We calculated the density of states near the Fermi level, formation energy and mean nearest-neighbour distance of 12 crystals that contain platinum with PBEsol, running the calculations in Quantum ESPRESSO. The table gathers the results. Unlike the other values, the mean atomic mass is simply worked out from the formula of each crystal.

| crystal | structure | DOS within 0.2 eV of the Fermi level (states/eV per atom) | formation energy (eV/atom) | mean nearest-neighbour distance (Å) | mean atomic mass (u) |
|---|---|---|---|---|---|
| CoPtO2 | R-3m | 0.163 | -0.929 | 1.9117 | 72 |
| Al3Pt2 | P-3m1 | 0.172 | -0.988 | 2.5120 | 94 |
| NiPtSi | Amm2 | 0.226 | -0.629 | 2.3324 | 94 |
| PdPt2RuGe4 | Pm | 0.250 | -0.482 | 2.4701 | 111 |
| NiPtGe2 | Pmc2_1 | 0.278 | -0.438 | 2.3929 | 100 |
| Cu5Pt | Cmmm | 0.320 | -0.087 | 2.5255 | 85 |
| MnPtBi | P4_2/mmc | 0.489 | 0.068 | 2.7632 | 153 |
| YPt | Pnma | 0.564 | -1.224 | 2.8514 | 142 |
| PdPt3 | Fm-3m | 0.952 | 0.084 | 2.6910 | 173 |
| AlCoPt2 | R3m | 0.976 | -0.283 | 2.5189 | 119 |
| NiPt2Re | P4/mmm | 1.478 | 0.115 | 2.6810 | 159 |
| CoNi6Pt | R-3m | 1.578 | 0.092 | 2.3735 | 76 |

The highest formation energy belongs to NiPt2Re (0.115 eV/atom), the lowest to YPt (-1.224 eV/atom). There is a tendency here, though not a strict law. A higher formation energy generally goes with a higher density of states near the Fermi level. PdPt2RuGe4 and YPt run against this tendency. PdPt2RuGe4 has the higher formation energy of the two (-0.482 eV/atom and -1.224 eV/atom), while its density of states near the Fermi level is lower (0.250 states/eV per atom and 0.564 states/eV per atom).